The table below lists the formation energy, mean nearest-neighbour distance, density of states near the Fermi level and Fermi velocity of 7 crystals that contain lead, calculated with PBEsol in GPAW 26.7.0.

| crystal | structure | formation energy (eV/atom) | mean nearest-neighbour distance (Å) | DOS within 0.2 eV of the Fermi level (states/eV per atom) | mean Fermi velocity (×10⁵ m/s) |
|---|---|---|---|---|---|
| SiSnPbC | P3m1 | 0.63 | 2.23 | 0.305 | 7.9 |
| InPbSe2 | P4/mmm | -0.46 | 2.98 | 0.320 | 6.0 |
| CuPbS2 | P4/mmm | -0.10 | 2.64 | 0.528 | 5.3 |
| NiPbS2 | P-3m1 | -0.32 | 2.50 | 0.548 | 4.5 |
| MnPbAsP | P3m1 | 0.16 | 2.39 | 0.725 | 3.8 |
| Ti2SiPb | P-6m2 | -0.22 | 2.62 | 0.626 | 2.7 |
| Ni2RuPb | Heusler | 0.39 | 2.63 | 1.377 | 1.6 |

There is a tendency for the Fermi velocity to be lower where the density of states near the Fermi level is higher. For MnPbAsP and Ti2SiPb, the tendency is reversed. Although MnPbAsP has the higher density of states near the Fermi level (0.725 states/eV per atom against 0.626 states/eV per atom), its Fermi velocity of 3.8 ×10⁵ m/s is higher than that of Ti2SiPb, 2.7 ×10⁵ m/s.